## Band gap and formation energy of crystals that contain zinc

The band gap and formation energy given below for 12 crystals that contain zinc were obtained from PBE calculations performed with VASP. We note that the mean atomic mass follows from the composition and was not computed.

| crystal | mean atomic mass (u) | band gap (eV) | formation energy (eV/atom) |
|---|---|---|---|
| Zn5CdO6 (P31m) | 45 | 0.45 | -1.359 |
| MgZnCd2Co2O6 (Cm) | 44 | 0.00 | -1.206 |
| Mg3ZnO4 (Imm2) | 25 | 2.41 | -2.365 |
| ZnCrSeS (Cm) | 57 | 0.00 | -0.459 |
| MgZn3HgSe5 (R3m) | 82 | 0.31 | -0.691 |
| Zn2Hg3Te3Se2 (R3m) | 127 | 0.00 | -0.292 |
| Nb2ZnSe6 (P4_2/mnm) | 81 | 0.00 | -0.494 |
| Zn5FeTe6 (P3m1) | 96 | 0.00 | -0.323 |
| YZn4Al8 (I4/mmm) | 44 | 0.00 | -0.088 |
| Zn3Ni3AuPt (P-4m2) | 96 | 0.00 | -0.218 |
| ZnSn3Se2S2 (I4/mmm) | 80 | 0.00 | -0.362 |
| Zn2Hg2TeS3 (P3m1) | 94 | 0.00 | -0.337 |

Across the table, the formation energy is highest for YZn4Al8 (-0.088 eV/atom) and lowest for Mg3ZnO4 (-2.365 eV/atom). The formation energy and the band gap are inversely correlated in this set: a higher formation energy is mostly accompanied by a smaller band gap. A comparison of MgZn3HgSe5 and MgZnCd2Co2O6 runs against this tendency. MgZn3HgSe5 has the higher formation energy of the two (-0.691 eV/atom against -1.206 eV/atom), while its band gap (0.31 eV) is larger than that of MgZnCd2Co2O6 (0.00 eV). Averaged over the 3 crystals that contain oxygen, the formation energy is -1.643 eV/atom. For the other crystals the average is -0.363 eV/atom.